**Calculated distance to the site's neighbours, density of states near the Fermi level and maximum atomic spin moment of molybdenum-doped crystals**

For 11 molybdenum-doped crystals we computed the distance to the site's neighbours, density of states near the Fermi level and maximum atomic spin moment at the PBEsol level in the unnamed code. The results are given in the following table.

```
crystal  crystal structure                      defect  mean distance to neighbours (Å)  DOS within 0.4 eV of the Fermi level (states/eV per atom)  max. spin moment of an atom (μB)
MnPdGe               P-62m  Mo-doped, cell of 27 atoms                           2.8094                                                        0.5                               3.5
TaCo2          cubic Laves  Mo-doped, cell of 24 atoms                           2.7631                                                        1.4                               0.3
TiPt3           Cu3Au type  Mo-doped, cell of 32 atoms                           2.7610                                                        0.8                               0.9
CrIr3           Cu3Au type  Mo-doped, cell of 32 atoms                           2.6922                                                        0.7                               1.8
Sn                 diamond  Mo-doped, cell of 32 atoms                           2.6815                                                        0.2                               1.6
CrRh3           Cu3Au type  Mo-doped, cell of 32 atoms                           2.6652                                                        1.0                               1.9
FeNi3           Cu3Au type  Mo-doped, cell of 32 atoms                           2.4979                                                        0.9                               3.0
MnAlFe2            Heusler  Mo-doped, cell of 32 atoms                           2.4932                                                        0.9                               2.1
MnNi3           Cu3Au type  Mo-doped, cell of 32 atoms                           2.4881                                                        1.0                               3.2
Al2Fe6C             P4/mmm  Mo-doped, cell of 36 atoms                           2.0137                                                        0.9                               2.1
VO2               P4_2/mnm  Mo-doped, cell of 24 atoms                           1.9473                                                        0.6                               1.0
```

- The distance to the site's neighbours and the maximum atomic spin moment appear unrelated in this table, at least in any clear way.
- On average, the distance to the site's neighbours is 2.3349 Å for the 3 crystals that contain iron and 2.6010 Å for all others.
- Looking at the distance to the site's neighbours, Mo-doped MnPdGe comes out on top with 2.8094 Å, and Mo-doped VO2 comes last with 1.9473 Å.